Lattice parameter a and lattice parameter b of crystals of space group Cmcm that contain iodine: calculated values

This table gives calculated values of the lattice parameter a and lattice parameter b for 7 crystals of space group Cmcm that contain iodine. The calculations used rev-vdW-DF2 and were carried out in Quantum ESPRESSO.

```
crystal,a (Å),b (Å)
Sn2SbS2I3,4.280,14.067
Ge2SbS2I3,4.144,13.801
Ge2SbSe2I3,4.204,13.663
Ge2SbTe2I3,4.299,13.261
KI,4.465,13.240
TlI,4.605,12.944
InI,4.797,12.807
```

The lattice parameter a ranges from 4.144 Å for Ge2SbS2I3 to 4.797 Å for InI. Crystals with a larger lattice parameter b generally have a smaller lattice parameter a, although the relation is not strict.

One deviation concerns Sn2SbS2I3 and Ge2SbS2I3. The lattice parameter b is larger for Sn2SbS2I3, at 14.067 Å against 13.801 Å, but the lattice parameter a of Sn2SbS2I3, 4.280 Å, is larger than that of Ge2SbS2I3, 4.144 Å. Taken as a group, the 4 crystals that contain antimony reach a mean lattice parameter a of 4.232 Å. The mean for the rest of the table is 4.622 Å. In the series Ge2SbS2I3 4.144 Å, Ge2SbSe2I3 4.204 Å, Ge2SbTe2I3 4.299 Å, a single element is replaced by the next one down its group of the periodic table, and the lattice parameter a rises at each step.